Take 9 crystals that contain cobalt. Their formation energy, band gap on the k-point mesh and maximum atomic spin moment were worked out with PBE+U in VASP, and that is what the table shows. Zero stands for any gap under 0.1 eV.

```
crystal                formation energy (eV/atom)  gap on the k-point mesh (eV)  max. spin moment of an atom (μB)
Rb2Mn2CoO4 (C2/c)                           -1.64                           1.3                              4.50
Na2MnCoO4 (P2/c)                            -1.78                           1.1                              3.19
Sr2GaCoO5 (Fmmm)                            -2.42                           0.9                              2.94
Cs4Co2O5 (C2/c)                             -1.50                           1.8                              2.88
CoWPb2O6 (C2/m)                             -1.77                           2.3                              2.74
Li4Co3TeO8 (R-3m)                           -1.78                           0.8                              2.70
CoCu5O4 (Aea2)                              -0.68                           0.0                              2.63
K2Zn2Co4O7 (P4_2/mnm)                       -1.46                           1.2                              2.63
NaTi2CoO6 (P4mm)                            -2.66                           1.6                              1.84
```

Sorting by band gap on the k-point mesh leaves the maximum atomic spin moments scattered, so for this set there is no clear link between them.